In this section I turn to 11 crystals that contain gadolinium. Their mean nearest-neighbour distance and density, as listed below, come from calculations with MACE-MPA-0 that I carried out in MACE. I have included the mean atomic mass for reference. It is taken from the formula, not computed.

<table>
<tr><th>crystal</th><th>structure</th><th>mean atomic mass (u)</th><th>mean nearest-neighbour distance (Å)</th><th>density (g/cm³)</th></tr>
<tr><td>GdH3O3</td><td>P6_3/m</td><td>30</td><td>1.187</td><td>5.4</td></tr>
<tr><td>GdAlO3</td><td>cubic perovskite</td><td>46</td><td>2.021</td><td>7.4</td></tr>
<tr><td>Gd2O3</td><td>C2/m</td><td>72</td><td>2.284</td><td>8.2</td></tr>
<tr><td>GdPd3B</td><td>Pm-3m</td><td>97</td><td>2.345</td><td>10.0</td></tr>
<tr><td>GdAl8Fe4</td><td>I4/mmm</td><td>46</td><td>2.590</td><td>5.2</td></tr>
<tr><td>GdAl3Au</td><td>I4mm</td><td>87</td><td>2.640</td><td>7.3</td></tr>
<tr><td>GdCuAs2</td><td>P4/nmm</td><td>93</td><td>2.693</td><td>7.9</td></tr>
<tr><td>GdCl3</td><td>P6_3/m</td><td>66</td><td>2.809</td><td>4.3</td></tr>
<tr><td>GdGa</td><td>Cmcm</td><td>113</td><td>2.866</td><td>7.5</td></tr>
<tr><td>LiGdSe2</td><td>R-3m</td><td>81</td><td>2.869</td><td>5.6</td></tr>
<tr><td>GdBi</td><td>rock salt</td><td>183</td><td>3.200</td><td>9.3</td></tr>
</table>

By and large, mean nearest-neighbour distance and mean atomic mass move in the same direction in this table. Consider GdCl3 and GdPd3B. The mean nearest-neighbour distance is 2.809 Å for GdCl3 and 2.345 Å for GdPd3B, so GdCl3 has the larger mean nearest-neighbour distance. Its mean atomic mass, however, is lower: 66 u, as against 97 u. A further exception concerns GdAl8Fe4 and Gd2O3: GdAl8Fe4 has the larger mean nearest-neighbour distance (2.590 Å against 2.284 Å), yet its mean atomic mass of 46 u is lower than the 72 u of Gd2O3.